A comparison of mean nearest-neighbour distance and density across crystals of two elements

The following table lists 11 crystals of two elements together with their mean nearest-neighbour distance and density, values that were obtained from PBE calculations carried out in VASP. Whereas the other quantities were calculated, the mean atomic mass is obtained directly from the formula of each crystal.

```
crystal	structure	mean nearest-neighbour distance (Å)	mean atomic mass (u)	density (g/cm³)
ZrAu4	Pnma	2.8725	176	15.85
Ta2Co	I4/mcm	2.5719	140	14.97
Co3Ir	R-3m	2.5063	92	12.62
ZrHf3	Imm2	3.1390	157	11.47
Zr2Ag	Cmmm	3.0312	97	7.65
Rh3O4	Fd-3m	2.0654	53	7.51
Ni4B3	C2/c	1.9870	38	7.41
HfTi3	P4/mmm	2.9195	81	7.19
LaZn5	P6/mmm	2.7445	78	6.98
Nb2O5	Cmmm	1.9420	38	4.49
TiO2	P6_422	1.8236	27	2.19
```

There is a general tendency for the mean nearest-neighbour distance to increase along with the mean atomic mass: a higher mean atomic mass usually goes together with a larger mean nearest-neighbour distance. An exception can be seen in Ta2Co compared with HfTi3, since Ta2Co has a higher mean atomic mass (140 u as opposed to 81 u) but a smaller mean nearest-neighbour distance (2.5719 Å as opposed to 2.9195 Å).